# Values of volumes per atom for a set of crystals of space group P6/mmm

The volumes per atom reported here for 14 crystals of space group P6/mmm are calculated values. They were obtained with the unnamed plane-wave code, using r2SCAN+SOC. The mean atomic mass is not a calculated result. It follows directly from the formula.

| crystal | mean atomic mass (u) | volume per atom (Å³) |
|---|---|---|
| LaIr5 | 183.3 | 17.8 |
| Ta4Al3 | 115.0 | 16.5 |
| LaRu2 | 113.7 | 22.8 |
| In2Ni3Au | 100.4 | 16.6 |
| LaGa2 | 92.8 | 23.9 |
| In2Ni3Ag | 85.6 | 16.7 |
| LaRu3B2 | 77.3 | 13.6 |
| Al3Mo4 | 66.4 | 14.9 |
| Nb4Al3 | 64.7 | 16.8 |
| LaTiAl4 | 49.1 | 20.1 |
| Ti4Al3 | 38.9 | 16.2 |
| ZrC2 | 38.4 | 9.8 |
| ZrB2 | 37.6 | 10.3 |
| CaMg2 | 29.6 | 28.9 |

Start with the extremes. CaMg2 has the largest volume per atom in the table, at 28.9 Å³. ZrC2 has the smallest, at 9.8 Å³. In this table, knowing the volume per atom of a crystal tells you little about its mean atomic mass. The two are not clearly linked.